I ran PET-OMat-S calculations in UPET for 9 films with (010) faces that contain oxygen, and the table gives their mean nearest-neighbour distance and surface energy.

| crystal | crystal structure | film | mean nearest-neighbour distance (Å) | surface energy (J/m²) |
|---|---|---|---|---|
| CrPbO4(010) | Cmmm | 10.1 Å | 1.9915 | 0.469 |
| CaV2O6(010) | C2/m | 5.5 Å | 1.7796 | 0.349 |
| HfTiO4(010) | P2_12_12 | 7.6 Å | 1.9203 | 1.204 |
| ZrTiO4(010) | P2_12_12 | 5.1 Å | 1.8774 | 0.890 |
| MgCu2O3(010) | Pmmn | 14.0 Å | 1.9570 | 1.277 |
| Nb2O5(010) | Pmmn | 12.8 Å | 1.8846 | 0.590 |
| HfWN2O2(010) | Pc | 5.0 Å | 1.9279 | 0.507 |
| Ta2O5(010) | Pmmn | 19.7 Å | 1.9371 | 0.630 |
| TaCrO4(010) | Cmmm | 9.8 Å | 1.9808 | 0.616 |

The largest mean nearest-neighbour distance in the table belongs to CrPbO4(010) (1.9915 Å), the smallest to CaV2O6(010) (1.7796 Å). There is no clear trend linking the surface energy to the mean nearest-neighbour distance in these results.